**Minimum direct gap, volume per atom and shear modulus across crystals that contain tin**

The table below has 14 crystals that contain tin in it. The columns are minimum direct gap, volume per atom and shear modulus. None of it is measured. It all comes from LDA runs in VASP 6.6.1.

\begin{tabular}{lrrr}
\hline
crystal & minimum direct gap (eV) & volume per atom (Å³) & shear modulus (GPa) \\
\hline
Cs2SnPbI6 (P4/m) & 0.568 & 44.1 & 7.0 \\
Cs2SnPbI6 (Pmc2\_1) & 2.063 & 40.8 & 8.3 \\
MgSn2Br6 (P-31m) & 1.782 & 29.4 & 11.4 \\
Si4GeSn5 (Imm2) & 0.440 & 26.5 & 38.9 \\
Sn4SeS7 (R3m) & 0.722 & 22.9 & 27.8 \\
Si5Sn (I-4m2) & 0.170 & 21.9 & 51.7 \\
ZrHfNi2Sn2 (R3m) & 0.905 & 18.0 & 85.8 \\
Ba2ZrSnO6 (Fm-3m) & 4.369 & 14.1 & 101.5 \\
SrSnO3 (cubic perovskite) & 2.503 & 13.1 & 99.3 \\
Ba2TiSnO6 (Fm-3m) & 3.158 & 13.0 & 110.4 \\
GeSnO3 (cubic perovskite) & 2.395 & 12.7 & 79.9 \\
MgSnO3 (cubic perovskite) & 2.135 & 12.5 & 75.1 \\
SnO2 (P4\_2/mnm) & 1.131 & 11.9 & 91.6 \\
GeSnO4 (Cmmm) & 1.205 & 10.5 & 111.9 \\
\hline
\end{tabular}

The shear modulus runs from 7.0 GPa for Cs2SnPbI6 (P4/m) up to 111.9 GPa for GeSnO4. The volume per atom and the shear modulus mostly pull in opposite directions. The crystals with the larger volume per atom tend to have the lower shear modulus. But look at Ba2ZrSnO6 and MgSnO3. Ba2ZrSnO6 has the larger volume per atom, 14.1 Å³ against 12.5 Å³. Yet its shear modulus is higher: 101.5 GPa against 75.1 GPa. Measured volumes are usually slightly larger than those from LDA. So the LDA densities are slightly too high.